**Crystals of space group Pnc2: formation energy and lattice parameter a**

For this exercise we computed the formation energy and lattice parameter a of 10 crystals of space group Pnc2 with MACE-MPA-0, using MACE, and collected the results in the following table. The mean atomic mass is included for comparison. It follows from the formula rather than from any calculation.

| crystal | mean atomic mass (u) | formation energy (eV/atom) | a (Å) |
|---|---|---|---|
| HfSnO4 | 60 | -2.732 | 5.260 |
| ScTaO4 | 48 | -3.353 | 5.181 |
| Y2TaNbO8 | 48 | -3.176 | 5.228 |
| GeSnO4 | 43 | -1.744 | 5.041 |
| Ti2TaNbO8 | 41 | -2.961 | 4.964 |
| Sc2TaNbO8 | 41 | -3.208 | 5.062 |
| TaNbAl2O8 | 38 | -3.002 | 4.813 |
| SnSiO4 | 35 | -2.165 | 4.843 |
| TiNbO4 | 34 | -2.878 | 5.065 |
| TiGeO4 | 31 | -2.443 | 4.891 |

On the whole, the lattice parameter a rises along with the mean atomic mass: where the mean atomic mass is higher, the lattice parameter a is usually larger too. You can see an exception in Ti2TaNbO8 and TiNbO4: Ti2TaNbO8 has the higher mean atomic mass of the two, 41 u compared with 34 u, and still its lattice parameter a (4.964 Å) is smaller than that of TiNbO4 (5.065 Å). You will find one more exception when you look at TaNbAl2O8 and TiGeO4: the mean atomic mass of TaNbAl2O8 is higher, 38 u against 31 u, while its lattice parameter a is still smaller, 4.813 Å compared with 4.891 Å. Of all the crystals here, HfSnO4 has the largest lattice parameter a (5.260 Å), while TaNbAl2O8 has the smallest (4.813 Å).